For 16 crystals that contain gallium the table gives mean nearest-neighbour distance, formation energy, band gap and density. The numbers were calculated with r2SCAN, run in VASP 6.6.1.

| crystal | structure | mean nearest-neighbour distance (Å) | formation energy (eV/atom) | band gap (eV) | density (g/cm³) |
|---|---|---|---|---|---|
| Zn3GaN4 | P-43m | 1.943 | 0.21 | 0.000 | 5.7 |
| GaMo3 | Pm-3n | 2.545 | -0.19 | 0.000 | 9.8 |
| GaIn2 | P-62m | 3.028 | 0.08 | 0.000 | 7.0 |
| Ga2InAs3 | Imm2 | 2.481 | -0.42 | 0.496 | 5.4 |
| Sc2GaInN4 | P2/m | 2.222 | -1.08 | 2.009 | 6.1 |
| Ga2In4Sb3As3 | P-4m2 | 2.635 | -0.28 | 0.000 | 5.5 |
| Ga4SbAsP2 | Cm | 2.415 | -0.36 | 0.455 | 4.9 |
| GaSnBr5 | Immm | 2.577 | -0.82 | 0.576 | 4.2 |
| Ga5AsP3N | R3m | 2.247 | -0.36 | 0.000 | 4.7 |
| Ga6Sb2P3N | P3m1 | 2.323 | -0.20 | 0.000 | 5.0 |
| GaAgTeS | I2_12_12_1 | 2.463 | -0.45 | 1.041 | 5.4 |
| Al4GaB3Sb8 | Cm | 2.435 | 0.13 | 0.000 | 4.9 |
| GaPt6Sb | P4/mmm | 2.779 | -0.33 | 0.000 | 17.9 |
| GaAuNCl | R3m | 2.371 | 0.02 | 0.000 | 8.5 |
| Ga3Te4 | Fd-3m | 2.725 | -0.22 | 0.000 | 5.9 |
| Li2MgGa | P6_3/mmc | 2.687 | -0.17 | 0.000 | 2.4 |

On the whole, the crystals with a larger band gap are the ones with a lower formation energy. GaAgTeS breaks this: its band gap is larger than that of GaSnBr5, 1.041 eV against 0.576 eV, yet its formation energy is higher, -0.45 eV/atom against -0.82 eV/atom. The formation energy spans from Sc2GaInN4, at -1.08 eV/atom, to Zn3GaN4, at 0.21 eV/atom.